Crystals that contain oxygen compared by effective hole mass and band gap

The 6 crystals that contain oxygen in this table are compared by effective hole mass and band gap. The calculations used PW91 and were run in ABINIT. The crystal structures were relaxed beforehand with PBE.

```
crystal	hole mass (mₑ)	band gap (eV)
Ta2O5 (Cmmm)	2.27	2.21
AlInO3 (R3c)	2.72	2.30
ZrHf2TiO8 (Cmm2)	2.17	2.49
AlBiO3 (R3m)	1.42	2.54
YAlO3 (cubic perovskite)	0.75	2.88
ScAlO3 (R3c)	1.13	4.71
```

- No crystal in the table exceeds the band gap of ScAlO3, which is 4.71 eV, and none falls below that of Ta2O5, which is 2.21 eV.
- Crystals with a larger effective hole mass tend to have a smaller band gap.
- The tendency does not hold for AlInO3 and Ta2O5. The effective hole mass of AlInO3, 2.72 mₑ, is larger than that of Ta2O5, 2.27 mₑ, but its band gap, 2.30 eV, is larger than the 2.21 eV of Ta2O5.